### Calculated mean nearest-neighbour distance and surface energy of films with (001) faces

MACE 0.3.16 calculations with MACE-MPA-0 supplied the mean nearest-neighbour distance and surface energy of the 8 films with (001) faces tabulated below.

```
crystal      crystal structure    film  mean nearest-neighbour distance (Å)  surface energy (J/m²)
SiO2(001)             P4_12_12  10.6 Å                                 1.60                    1.9
TaAlO4(001)               C2/m  18.4 Å                                 1.88                    0.8
HfO2(001)             P4_2/mnm   6.4 Å                                 1.96                    1.5
Sr2VO4(001)             I4/mmm  18.8 Å                                 2.12                    0.6
PdSe2(001)                Pa-3   9.3 Å                                 2.46                    0.2
AlNiRu(001)               Cmcm   9.4 Å                                 2.53                    2.1
TiSi2(001)                Fddd   8.6 Å                                 2.54                    1.8
Au(001)                    fcc   8.3 Å                                 2.93                    0.9
```

In this set the mean nearest-neighbour distance is largest for Au(001) (2.93 Å) and smallest for SiO2(001) (1.60 Å). No clear relation between surface energy and mean nearest-neighbour distance appears in this table.